Calculated ionisation energy, surface energy, electron affinity and band gap of films with (001) faces that contain oxygen

Calculations with r2SCAN+D3(BJ) in the unnamed plane-wave code give the ionisation energy, surface energy, electron affinity and band gap of the 8 films with (001) faces that contain oxygen listed here.

| crystal | crystal structure | film | ionisation energy (eV) | surface energy (J/m²) | electron affinity (eV) | band gap (eV) |
|---|---|---|---|---|---|---|
| CO2(001) | P4_12_12 | 8.5 Å | 9.4 | -0.409 | 3.1 | 6.3 |
| Na2Be2O3(001) | P2_1/c | 9.8 Å | 4.9 | 1.190 | 1.2 | 3.8 |
| LaSbO4(001) | Pbcn | 7.7 Å | 6.5 | 1.417 | 3.7 | 2.8 |
| Ag2SeO4(001) | Fddd | 6.3 Å | 6.9 | 0.478 | 5.3 | 1.6 |
| Ag2CO3(001) | P2_1/m | 4.9 Å | 5.9 | 0.682 | 4.1 | 1.8 |
| SnO2(001) | rutile | 9.7 Å | 6.8 | 2.298 | 5.6 | 1.3 |
| SiO2(001) | rutile | 5.3 Å | 8.3 | 1.298 | 3.1 | 5.2 |
| HfO2(001) | P2_1/c | 10.5 Å | 7.5 | 1.952 | 2.8 | 4.7 |

Among these crystals, the electron affinity is largest for SnO2(001) and smallest for Na2Be2O3(001), at 5.6 eV and 1.2 eV respectively. As a rule, a larger band gap goes with a smaller electron affinity, though the pattern is not strict. CO2(001) and Na2Be2O3(001) go against this tendency. The band gap of CO2(001) is larger (6.3 eV against 3.8 eV), while its electron affinity is larger: 3.1 eV against 1.2 eV.